This table holds calculated surface energy, work function, mean nearest-neighbour distance and density of states near the Fermi level for 19 films that contain aluminium. The method is PBEsol, and the program is GPAW 26.7.0.

\begin{tabular}{lrrrrrr}
\hline
crystal & crystal structure & film & surface energy (J/m²) & work function (eV) & mean nearest-neighbour distance (Å) & DOS within 0.2 eV of the Fermi level (states/eV per atom) \\
\hline
AlCuAg2(100) & I-4m2 & 5.7 Å & 1.36 & 4.4 & 2.70 & 0.345 \\
AlCu(11-20) & WC type & 4.1 Å & 1.43 & 4.4 & 2.45 & 0.438 \\
AlAgAu(11-20) & R3m & 4.4 Å & 1.21 & 4.7 & 2.56 & 0.523 \\
AlGa(100) & Cmmm & 14.2 Å & 0.81 & 4.2 & 2.86 & 0.383 \\
AlInCO(11-20) & P3m1 & 5.1 Å & 1.28 & 4.3 & 1.92 & 0.327 \\
Al3Ni2Pt(010) & Cmmm & 18.5 Å & 1.78 & 4.8 & 2.50 & 0.385 \\
Al3Cu4(100) & C2/m & 8.4 Å & 1.53 & 4.5 & 2.49 & 0.323 \\
ZnAl2Ga2Pt(010) & R3m & 6.3 Å & 1.16 & 4.5 & 2.53 & 0.467 \\
Ba3Al2Si2(100) & Immm & 10.6 Å & 0.88 & 3.0 & 2.90 & 0.922 \\
TiAl2(010) & Pmmn & 7.5 Å & 1.66 & 4.1 & 2.75 & 0.797 \\
Al6Ga(100) & C2/m & 4.7 Å & 1.03 & 4.2 & 2.78 & 0.457 \\
Ti2AlSi3(010) & Amm2 & 5.4 Å & 2.37 & 4.4 & 2.56 & 1.010 \\
LiAl(110) & Fd-3m & 8.9 Å & 0.83 & 4.1 & 2.71 & 0.308 \\
Al3Rh(111) & Cu3Au type & 6.7 Å & 0.93 & 4.5 & 2.66 & 0.425 \\
Al3NiRu2(100) & Cmmm & 6.2 Å & 2.49 & 4.8 & 2.52 & 0.762 \\
BaAl4(100) & I4/mmm & 4.5 Å & 0.94 & 3.5 & 2.83 & 0.712 \\
Al2Cu(100) & I4/mcm & 12.0 Å & 1.55 & 4.4 & 2.50 & 0.376 \\
AlFe2B2(100) & Cmmm & 7.2 Å & 3.30 & 4.9 & 1.98 & 0.695 \\
TaNbAl6(010) & C2/m & 7.7 Å & 2.19 & 4.4 & 2.69 & 0.572 \\
\hline
\end{tabular}

The largest mean nearest-neighbour distance belongs to Ba3Al2Si2(100) (2.90 Å), the smallest to AlInCO(11-20) (1.92 Å). The mean nearest-neighbour distance is mostly smaller where the work function is larger. Compare AlAgAu(11-20) with AlInCO(11-20). With 4.7 eV, AlAgAu(11-20) has the larger work function (against 4.3 eV), yet its mean nearest-neighbour distance of 2.56 Å is larger than the 1.92 Å of AlInCO(11-20).